## Volume per atom, density and band gap across a set of crystals that contain lithium

Calculated with r2SCAN+D4 in VASP, the volume per atom, density and band gap of 10 crystals that contain lithium are collected in the table below.

```
crystal     structure  volume per atom (Å³)  density (g/cm³)  band gap (eV)
LiCl         wurtzite                 20.17              1.7           6.72
LiN3             R-3m                 10.67              1.9           3.99
Li2H2SeO5        P2_1                 10.88              2.7           5.01
Li3Ag      Cu3Au type                 16.60              3.2           0.00
LiMg2Ag       Heusler                 18.02              3.8           0.00
LiGd        CsCl type                 26.43              5.2           0.00
Li2CuSb         F-43m                 15.40              5.4           0.82
Li3Au           Fm-3m                 14.97              6.0           0.00
LiAg           P4/mmm                 15.27              6.2           0.00
Li2AuSb         F-43m                 17.31              8.0           0.00
```

In general, a higher density goes with a smaller band gap in this table. An exception is Li2CuSb against Li3Ag: Li2CuSb has the higher density of the two (5.4 g/cm³ against 3.2 g/cm³), yet its band gap of 0.82 eV is larger than that of Li3Ag (0.00 eV).